For 10 crystals of three elements, we calculated the effective electron mass, volume per atom, minimum direct gap and Debye temperature with PBEsol as implemented in the unnamed plane-wave code.

| crystal | electron mass (mₑ) | volume per atom (Å³) | minimum direct gap (eV) | elastic Debye temperature (K) |
|---|---|---|---|---|
| Tl3BiSe3 (R3m) | 0.4 | 29.47 | 0.660 | 108.0 |
| CaMg2Sb2 (P-3m1) | 0.3 | 27.76 | 1.377 | 287.4 |
| WPbS4 (I4_1/a) | 2.0 | 24.51 | 0.894 | 162.3 |
| Zn3HgSe4 (Cm) | 0.1 | 23.86 | 0.461 | 223.8 |
| Ga4In3P7 (R3m) | 0.1 | 22.34 | 0.757 | 357.9 |
| HfNiGe (half-Heusler) | 0.6 | 16.19 | 1.224 | 380.9 |
| NaBiO3 (C2/m) | 0.4 | 15.22 | 1.244 | 265.5 |
| Sc5GaN6 (P-6m2) | 0.5 | 12.80 | 1.540 | 588.3 |
| ZrZnO3 (R-3) | 2.0 | 11.53 | 3.971 | 382.6 |
| AlInO3 (R-3c) | 0.3 | 9.95 | 2.133 | 529.9 |

In most cases, the crystals with the larger volume per atom have the lower Debye temperature. CaMg2Sb2 and Zn3HgSe4 run against this tendency. CaMg2Sb2 has the larger volume per atom of the two (27.76 Å³ against 23.86 Å³), yet its Debye temperature is higher (287.4 K against 223.8 K).